## Lattice parameter b, formation energy and lattice parameter a of crystals of space group Immm that contain tellurium

Listed below are the lattice parameter b, formation energy and lattice parameter a of 9 crystals of space group Immm that contain tellurium. All values were calculated with PET-MAD-S 1.6 using UPET.

```
crystal     b (Å)  formation energy (eV/atom)  a (Å)
Pb3TeSe2     6.34                       −0.62  4.457
Cd3TeSe2     5.84                       −0.56  4.106
MgHg2TeSe2   5.97                       −0.46  4.049
GaIn2Te2Se   6.08                       −0.38  4.207
Sn3TeSe2     6.17                       −0.36  4.342
GaIn2Te3     6.13                       −0.34  4.327
Hg2PbTeSe2   6.45                       −0.26  4.145
ZnHg2TeSe2   5.85                       −0.18  3.987
Sb2Te3       6.30                        0.00  4.316
```

Pb3TeSe2 has the largest lattice parameter a of the table, 4.457 Å, and ZnHg2TeSe2 the smallest, 3.987 Å. Where the lattice parameter a is larger, the lattice parameter b is usually larger too.

Sn3TeSe2 does not follow this tendency. Compared with Hg2PbTeSe2, it has the larger lattice parameter a (4.342 Å against 4.145 Å), but the smaller lattice parameter b (6.17 Å against 6.45 Å). The mean lattice parameter a is 4.060 Å for the 3 crystals that contain mercury and 4.292 Å for all others in the table.